Results for crystals of space group Imm2: band gaps

We ran PBE calculations in VASP 6.6.1 for 7 crystals of space group Imm2, and the table gives their band gaps. Mean atomic masses are listed for reference. They follow from the formula alone.

```
crystal	mean atomic mass (u)	band gap (eV)
Al3Ga2As5	59.50	1.1
BP	20.89	0.2
Mg2GeN3	27.21	0.0
BeCd2S3	55.00	1.7
Be2Se3	50.99	0.0
Ti3Al	42.65	0.0
BeTe	68.31	1.9
```

The mean atomic mass and the band gap tend to rise together: a higher mean atomic mass usually comes with a larger band gap. An exception appears with Be2Se3 (mean atomic mass 50.99 u, band gap 0.0 eV) and BP (mean atomic mass 20.89 u, band gap 0.2 eV): the crystal with the higher mean atomic mass, Be2Se3, has the smaller band gap. For the 3 crystals that contain beryllium, the mean band gap is 1.2 eV. For all other crystals it is 0.3 eV.